This entry holds the minimum optical phonon frequency and elastic constant C12 of 11 crystals of two elements, as calculated with PET-MAD-S 1.6 in UPET 0.3.1.

| crystal | structure | min. optical phonon at Γ (cm⁻¹) | C12 (GPa) |
|---|---|---|---|
| WSe3 | P6/mmm | -76.1 | 41.56 |
| HgSe | wurtzite | 24.6 | 40.93 |
| ZnAl7 | R-3m | 52.2 | 61.22 |
| Cd3P2 | P-3m1 | 59.5 | 74.33 |
| Al3Te4 | Fd-3m | 63.6 | 43.96 |
| Cu2O | Pn-3m | 65.2 | 119.03 |
| Hf2Rh | I4/mcm | 67.5 | 131.80 |
| LaPd3 | Cu3Au type | 94.6 | 76.84 |
| Ti3W5 | Im-3m | 120.2 | 174.36 |
| GaCu2 | I4/mmm | 167.3 | 123.03 |
| CoSi | P2_13 | 185.5 | 134.53 |

Ti3W5 has the highest elastic constant C12 here, at 174.36 GPa, and HgSe the lowest, at 40.93 GPa. There is a tendency for minimum optical phonon frequency and elastic constant C12 to go up together, with some exceptions. Compare HgSe and WSe3: minimum optical phonon frequency 24.6 cm⁻¹ and -76.1 cm⁻¹, elastic constant C12 40.93 GPa and 41.56 GPa. Here the crystal with the higher minimum optical phonon frequency has the lower elastic constant C12, against the trend.

Negative entries in the phonon frequency table are how imaginary frequencies are listed here. Where one appears, the structure is not stable in the form that was computed.